### Crystals of two elements: linear thermal expansion coefficient at 300 K, effective electron mass and transverse speed of sound

This table lists linear thermal expansion coefficient at 300 K, effective electron mass and transverse speed of sound for 7 crystals of two elements. All values were calculated with PBEsol in Quantum ESPRESSO.

| crystal | linear thermal expansion at 300 K (×10⁻⁶/K) | electron mass (mₑ) | transverse speed of sound (km/s) |
|---|---|---|---|
| LiBr (rock salt) | 44 | 0.34 | 2.3 |
| CsCl (rock salt) | 37 | 0.40 | 1.4 |
| CsF (rock salt) | 36 | 0.40 | 1.5 |
| NaO (Immm) | 28 | 0.75 | 3.2 |
| RuAs2 (Pnnm) | 6 | 0.71 | 3.7 |
| RuP2 (Pnnm) | 5 | 0.66 | 4.8 |
| SiC (P-6m2) | 2 | 0.38 | 7.2 |

Where the transverse speed of sound is higher, the linear thermal expansion coefficient at 300 K is usually smaller. LiBr and CsCl run against this tendency. The transverse speed of sound of LiBr is higher, at 2.3 km/s against 1.4 km/s. Yet its linear thermal expansion coefficient at 300 K is larger, at 44 ×10⁻⁶/K against 37 ×10⁻⁶/K.